Crystals that contain silicon: computed maximum zone-centre phonon frequency without LO shift, elastic constant C33, Poisson's ratio and static permittivity

This table holds 10 crystals that contain silicon. Its columns give the maximum zone-centre phonon frequency without LO shift, elastic constant C33, Poisson's ratio and static permittivity. All values came from LDA calculations in VASP 6.6.1.

```
crystal    structure  max. phonon at Γ, no LO shift (cm⁻¹)  C33 (GPa)  Poisson's ratio  static relative permittivity
MgZnSi2O6         R3                                790.22     352.93           0.2856                         10.59
HfSiO4         I-4m2                                822.05     344.18           0.3513                         13.38
SnSiO4         I-4m2                                853.98     299.26           0.3392                         16.55
SnSiO4        I4_1md                                878.79     595.80           0.3077                         23.09
SiC           P6_3mc                                918.04     561.80           0.1719                         10.46
SiO2          rutile                                943.48     743.01           0.2153                         10.13
Hf2SiSnO8      I-4m2                                963.29     473.12           0.3572                         32.12
ScTaSi2O8      I-4m2                               1050.19     515.83           0.2981                         12.83
YTaSi2O8       I-4m2                               1069.94     508.25           0.3061                         11.90
LuTaSi2O8      I-4m2                               1072.54     514.06           0.3027                         11.87
```

Poisson's ratio and static permittivity tended to rise together. A higher Poisson's ratio usually came with a higher static permittivity. The tendency failed for HfSiO4 and SnSiO4 (I4_1md). HfSiO4 had a higher Poisson's ratio (0.3513 against 0.3077). But its static permittivity of 13.38 was lower than the 23.09 of SnSiO4 (I4_1md).